A table of band gap, mean nearest-neighbour distance and electron affinity for films with (11-20) faces that contain oxygen

For 8 films with (11-20) faces that contain oxygen the table gives band gap, mean nearest-neighbour distance and electron affinity, each value calculated at the HSE06 level with the unnamed code.

| crystal | crystal structure | film | band gap (eV) | mean nearest-neighbour distance (Å) | electron affinity (eV) |
|---|---|---|---|---|---|
| CoAs2O6(11-20) | P-31m | 4.8 Å | 3.479 | 1.755 | 5.10 |
| MgTiO3(11-20) | R3c | 5.1 Å | 5.048 | 1.844 | 2.63 |
| CuScO2(11-20) | R-3m | 9.6 Å | 3.603 | 1.879 | 1.44 |
| Y2ZnNiO6(11-20) | R-3 | 8.1 Å | 1.956 | 1.930 | 5.37 |
| La2MgMnO6(11-20) | R-3 | 5.5 Å | 2.950 | 1.949 | 3.92 |
| In2O3(11-20) | R-3c | 11.0 Å | 2.012 | 2.092 | 5.54 |
| InBiO3(11-20) | R3c | 8.8 Å | 3.691 | 2.094 | 3.15 |
| Sr2ScBiO6(11-20) | R-3 | 11.6 Å | 2.886 | 2.111 | 4.01 |

In2O3(11-20) comes out with the largest electron affinity in the table, 5.54 eV, while CuScO2(11-20) has the smallest, 1.44 eV. On the whole, the larger the electron affinity, the smaller the band gap, as a rule rather than without fail. The tendency does not hold for every pair. CoAs2O6(11-20) has the larger electron affinity (5.10 eV against 3.92 eV for La2MgMnO6(11-20)), yet its band gap of 3.479 eV is larger than that of La2MgMnO6(11-20), at 2.950 eV.